**Calculated values of band gap, ionisation energy and electron affinity for films with (11-20) faces**

We report the band gap, ionisation energy and electron affinity of 9 films with (11-20) faces. Each value was calculated with HSE06+D3(BJ), as implemented in VASP. The calculations start from structures previously relaxed with PBE.

| crystal | crystal structure | film | band gap (eV) | ionisation energy (eV) | electron affinity (eV) |
|---|---|---|---|---|---|
| LiCl(11-20) | wurtzite | 11.8 Å | 7.17 | 8.6 | 1.43 |
| MgZnO2(11-20) | P3m1 | 8.2 Å | 3.70 | 6.9 | 3.18 |
| ZnCd2S3(11-20) | P3m1 | 4.1 Å | 3.31 | 6.7 | 3.40 |
| RbKH2(11-20) | R-3m | 4.1 Å | 3.29 | 4.1 | 0.83 |
| Cd2SeS(11-20) | P3m1 | 8.6 Å | 2.62 | 6.6 | 3.97 |
| GaAgSbCl(11-20) | R3m | 8.7 Å | 2.14 | 5.6 | 3.50 |
| Ga2SiTe(11-20) | P3m1 | 6.2 Å | 1.08 | 5.3 | 4.26 |
| Al3SbAsP(11-20) | P3m1 | 6.2 Å | 0.71 | 5.6 | 4.85 |
| GdInN2(11-20) | R-3m | 5.2 Å | 0.22 | 3.9 | 3.63 |

Crystals with a larger band gap tend to have a higher ionisation energy as well. Compared with Al3SbAsP(11-20), RbKH2(11-20) has a larger band gap (3.29 eV against 0.71 eV) but a lower ionisation energy (4.1 eV against 5.6 eV), contrary to the trend.

The ionisation energy spans from 3.9 eV for GdInN2(11-20) to 8.6 eV for LiCl(11-20). Although their band gap is almost equal, at 3.31 eV for ZnCd2S3(11-20) and 3.29 eV for RbKH2(11-20), the two differ clearly in ionisation energy: 6.7 eV against 4.1 eV.